Computed formation energy, volume per atom, band gap and density of crystals of space group R3m

Here we turn to 10 crystals of space group R3m. Their formation energy, volume per atom, band gap and density, as listed in the table, come from calculations with PBEsol performed in SIESTA.

```
crystal    formation energy (eV/atom)  volume per atom (Å³)  band gap (eV)  density (g/cm³)
TiRuCN                          -0.61                 9.904           0.00              7.3
GaSb3As4                         0.11                30.441           0.00              5.0
Nb2W2Mo3                         0.35                16.513           0.00             12.1
B4SbAs5                          0.04                16.421           0.00              5.5
Al3InSb3N                       -0.11                24.631           0.00              4.8
Si6GeSn                          0.07                22.249           0.19              3.4
MnCdSe2                         -0.38                26.560           0.32              5.1
Ga4InN5                         -0.57                12.343           0.61              6.2
Mg4TeSeS2                       -1.20                26.463           1.34              2.9
CaHfO2F2                        -3.74                12.062           4.55              6.6
```

Crystals with a higher formation energy tend to have a smaller band gap. The tendency is not without exceptions. Thus Si6GeSn has a higher formation energy than TiRuCN (0.07 eV/atom against -0.61 eV/atom), yet its band gap is larger: 0.19 eV compared with 0.00 eV.

Calculations with PBEsol tend to give band gaps smaller than the measured ones.